## Maximum shift of a host atom and outward shift of the neighbours of point defects in crystals that contain silicon

Below, 15 point defects in crystals that contain silicon with their maximum shift of a host atom and outward shift of the neighbours, each value calculated at the Tersoff level in LAMMPS 22 Jul 2025.

```
crystal,crystal structure,defect,max. shift of a host atom (Å),mean outward shift of neighbours (Å)
SiO2,C222_1,"O vacancy (site 1 of 3), cell of 35 atoms",1.009,-0.30
SiGe,P-3m1,"Si vacancy (next to 3 Ge and 1 Si), −1.2% biaxial strain in the (0001) plane, cell of 31 atoms",0.228,0.12
Si3Ge7,Imm2,"Si vacancy (next to 2 Ge and 2 Si), cell of 29 atoms",0.581,-0.19
Si3Ge5,P3m1,"Si-on-Ge antisite (site 1 of 5), cell of 32 atoms",0.036,-0.03
SiGe3,P-6m2,"Ge vacancy (site 1 of 3), cell of 31 atoms",0.144,0.09
Si5Ge3,Pmm2,"Si vacancy (site 5 of 5), cell of 31 atoms",0.224,0.22
SiGe2,C2/m,"Ge-on-Si antisite (next to 2 Ge and 2 Si), cell of 36 atoms",0.035,0.03
Si5Ge,P3m1,"Si vacancy (site 7 of 10), cell of 35 atoms",0.280,0.28
Si3C,P3m1,"C vacancy (site 1 of 2), cell of 31 atoms",0.495,0.17
SiC,Cmc2_1,"Si vacancy (site 1 of 2), +2% biaxial strain in the (11-20) plane, cell of 31 atoms",0.103,0.07
SiGe11,P3m1,"Si-on-Ge antisite (site 7 of 11), cell of 36 atoms",0.035,-0.03
Si7Ge3,Cm,"Ge-on-Si antisite (site 7 of 7), cell of 30 atoms",0.036,0.03
Si5C,I-4m2,"C vacancy, cell of 53 atoms",0.316,0.32
Si7C,P-4m2,"C vacancy, cell of 31 atoms",0.327,-0.05
SiGe7,Amm2,"Ge vacancy (site 4 of 5), cell of 31 atoms",0.118,0.10
```

Splitting the table, the 10 crystals that contain germanium average 0.172 Å in maximum shift of a host atom, against 0.450 Å for all others. In this set, maximum shift of a host atom does not follow outward shift of the neighbours in any clear way.